## Net spin moments per atom of crystals of three elements

The net spin moments per atom given here for 12 crystals of three elements came from revPBE calculations run in FLEUR. Before these calculations, all structures were relaxed with PBE. The column of mean atomic mass was derived from the chemical formula alone and was not calculated.

| crystal | structure | net moment per atom (μB) | mean atomic mass (u) |
|---|---|---|---|
| Mn3Zn4Cu | Im-3m | 0.0 | 61 |
| Ag4PtIr3 | P-6m2 | 0.1 | 150 |
| ZnCo3C | Pm-3m | 0.2 | 51 |
| Cr2FeO4 | spinel | 0.3 | 32 |
| CoNi2Cu2 | I4/mmm | 0.6 | 61 |
| NaNdS2 | R-3m | 0.8 | 58 |
| CoNi2Pd | F-43m | 0.9 | 71 |
| ErPtBi | half-Heusler | 0.9 | 190 |
| DyPtBi | half-Heusler | 1.6 | 189 |
| Fe2CoNi2 | I4/mmm | 1.7 | 58 |
| Mn3Zn2Tl | P4/mmm | 1.7 | 83 |
| Fe3Co2Ni | Cmmm | 2.1 | 57 |

At the two ends of the range of net spin moment per atom stood Fe3Co2Ni with 2.1 μB and Mn3Zn4Cu with 0.0 μB. Across these crystals, the mean atomic mass and the net spin moment per atom varied without any clear relation to each other. The 4 crystals that contain nickel had a mean net spin moment per atom of 1.3 μB, the others one of 0.7 μB. With almost equal mean atomic masses, 58 u for NaNdS2 and 57 u for Fe3Co2Ni, the two crystals still differed clearly in net spin moment per atom: 0.8 μB against 2.1 μB.